Surface energy, mean nearest-neighbour distance and work function of films with (010) faces

Here we look at 10 films with (010) faces. For each one, the surface energy, mean nearest-neighbour distance and work function were computed with PBE, using GPAW 26.7.0, and the results are collected in the table.

```
crystal       crystal structure    film  surface energy (J/m²)  mean nearest-neighbour distance (Å)  work function (eV)
SiGe2C3(010)                 Cm   8.0 Å                   1.15                                 1.73                4.58
TaNbP2(010)                  Cm   6.7 Å                   2.63                                 2.46                4.78
InS(010)                   Pnnm  21.4 Å                   0.76                                 2.56                4.44
WSiGe(010)                 Cmmm  12.1 Å                   1.74                                 2.60                4.34
HfSi(010)             NiAs type   9.7 Å                   1.35                                 2.68                4.47
Ga(010)                    Cmce   7.7 Å                   0.72                                 2.68                4.27
TaMo(010)                  Cmmm   9.3 Å                   2.51                                 2.74                4.64
NbW(010)                   Cmme   9.2 Å                   2.69                                 2.74                4.59
TaW(010)                   Cmmm  18.5 Å                   2.73                                 2.77                4.75
Bi3Sb(010)                   Cm   4.5 Å                   0.22                                 3.04                4.26
```

There is a tendency here, though not a strict law. A higher surface energy generally goes with a larger work function. WSiGe(010) and SiGe2C3(010) run against this tendency. WSiGe(010) has the higher surface energy of the two (1.74 J/m² and 1.15 J/m²), while its work function is smaller (4.34 eV and 4.58 eV). A mean work function of 4.72 eV for the 3 crystals that contain tantalum stands against 4.42 eV for all the others.